Using VASP 6.6.1 with optB86b-vdW, effective hole masses were calculated for 6 crystals that contain germanium. The table gives the results. The mean atomic mass is not a calculated result. It follows directly from the formula.

\begin{tabular}{lrr}
\hline
crystal & mean atomic mass (u) & hole mass (mₑ) \\
\hline
Li2GeN2 (I4/mmm) & 22.90 & 1.14 \\
Si2GeSnO8 (P2/m) & 31.29 & 1.33 \\
GeO2 (rutile) & 34.88 & 1.32 \\
GeC (P6\_3/mmc) & 42.32 & 0.52 \\
GeC (R-3m) & 42.32 & 0.28 \\
SiGe (zinc blende) & 50.36 & 0.14 \\
\hline
\end{tabular}

The mean atomic mass mostly runs against the effective hole mass here, with some exceptions. Si2GeSnO8 and Li2GeN2 go against this: Si2GeSnO8 has the larger effective hole mass (1.33 mₑ against 1.14 mₑ), yet its mean atomic mass is higher, 31.29 u against 22.90 u.